Crystals that contain yttrium: minimum optical phonon frequency, density and electronic permittivity

The table lists the minimum optical phonon frequency, density and electronic permittivity of 11 crystals that contain yttrium, calculated with LDA in VASP.

| crystal | structure | min. optical phonon at Γ (cm⁻¹) | density (g/cm³) | electronic relative permittivity |
|---|---|---|---|---|
| Cs2RbYF6 | Fm-3m | -90.39 | 4.45 | 2.32 |
| Cs2LiYF6 | Fm-3m | 86.61 | 5.06 | 2.57 |
| LuYO3 | P3m1 | 127.74 | 8.38 | 4.46 |
| Y2O3 | P-3m1 | 145.56 | 5.81 | 4.51 |
| YTaO4 | I-4m2 | 49.83 | 6.46 | 4.53 |
| LaYO3 | P3m1 | 124.49 | 6.43 | 4.73 |
| LaYO3 | P-3m1 | 75.22 | 6.44 | 4.76 |
| YTaO4 | P-4m2 | -151.74 | 8.42 | 5.96 |
| YNbO4 | P-4m2 | -182.78 | 6.12 | 6.71 |
| CsYTe2 | R-3m | 57.84 | 5.41 | 7.23 |
| YScInN3 | Imm2 | 122.07 | 6.47 | 9.45 |

At 145.56 cm⁻¹, the minimum optical phonon frequency of Y2O3 is the highest in the table. At -182.78 cm⁻¹, that of YNbO4 is the lowest. In this table, minimum optical phonon frequency and electronic permittivity show no clear relation. The minimum optical phonon frequency of LaYO3 (P3m1) and of YScInN3 is almost equal, 124.49 cm⁻¹ and 122.07 cm⁻¹, yet the electronic permittivity differs clearly, 4.73 against 9.45. In this table a negative frequency denotes an imaginary mode. Its presence means the structure is unstable as given.